Data for crystals of space group P3m1 that contain carbon: density and volume per atom

This table contains calculated density and volume per atom for 9 crystals of space group P3m1 that contain carbon. Method: PBE. Code: VASP.

```
crystal      density (g/cm³)  volume per atom (Å³)
VMoC                    7.47                11.769
TaSiSnC                 8.65                16.314
TaSi7C8                 4.48                10.972
Ge2C                    5.64                15.423
MoSnPbC                 8.37                21.515
TaSi2C3                 6.42                11.780
Zr2Si6Ge3C5             4.41                14.793
TiSiC2                  3.51                11.836
TaW2Mo3C6              11.80                10.652
```

Extremes of volume per atom: maximum 21.515 Å³ (MoSnPbC), minimum 10.652 Å³ (TaW2Mo3C6). No clear relation between density and volume per atom appears in this table. Density equals the mean atomic mass divided by the volume per atom. With the mass in u and the volume in Å³, multiplication by 1.6605 gives the density in g/cm³.